# Computed maximum shift of a host atom, maximum gap near the Fermi level and outward shift of the neighbours across a set of point defects in crystals that contain sulfur

Listed here are 10 point defects in crystals that contain sulfur together with their maximum shift of a host atom, maximum gap near the Fermi level and outward shift of the neighbours, which were obtained from GFN1-xTB calculations in tblite.

| crystal | crystal structure | defect | max. shift of a host atom (Å) | max. gap near the Fermi level (eV) | mean outward shift of neighbours (Å) |
|---|---|---|---|---|---|
| TiS2 | Fd-3m | Ti vacancy, cell of 23 atoms | 0.766 | 0.3 | 0.3 |
| W2Se3S | P-6m2 | Se-on-S antisite, cell of 36 atoms | 0.045 | 0.9 | 0.0 |
| W2MoS6 | – | Mo vacancy, sheet, cell of 35 atoms | 0.098 | 0.7 | 0.0 |
| MoSeS | P6_3mc | Se-on-S antisite, +1.5% biaxial strain in the (0001) plane, cell of 24 atoms | 0.023 | 1.2 | 0.0 |
| W4Se3S5 | Cm | Se-on-S antisite (site 5 of 5), cell of 24 atoms | 0.043 | 1.5 | 0.0 |
| W2SeS3 | P3m1 | Se-on-W antisite (next to 6 S), cell of 24 atoms | 0.093 | 0.6 | 0.0 |
| W3MoS8 | Imm2 | W vacancy (site 1 of 2), cell of 23 atoms | 0.350 | 0.3 | 0.0 |
| WMoSe2S2 | P3m1 | W-on-Mo antisite (next to 6 Se), cell of 36 atoms | 0.032 | 1.0 | 0.0 |
| WSeS | P-3m1 | S vacancy (site 1 of 2), cell of 35 atoms | 0.121 | 0.6 | -0.1 |
| PtS2 | – | S-on-Pt antisite, sheet, cell of 36 atoms | 0.106 | 1.1 | -0.1 |

On average, crystals that contain selenium (6 of them) show a maximum gap near the Fermi level of 1.0 eV, and the others one of 0.6 eV. In most cases, a larger maximum gap near the Fermi level goes together with a smaller maximum shift of a host atom. This does not hold for the S-on-Pt antisite in PtS2 compared with the Se-on-S antisite in W2Se3S. With a larger maximum gap near the Fermi level, 1.1 eV versus 0.9 eV, the S-on-Pt antisite in PtS2 nonetheless has a larger maximum shift of a host atom, 0.106 Å versus 0.045 Å.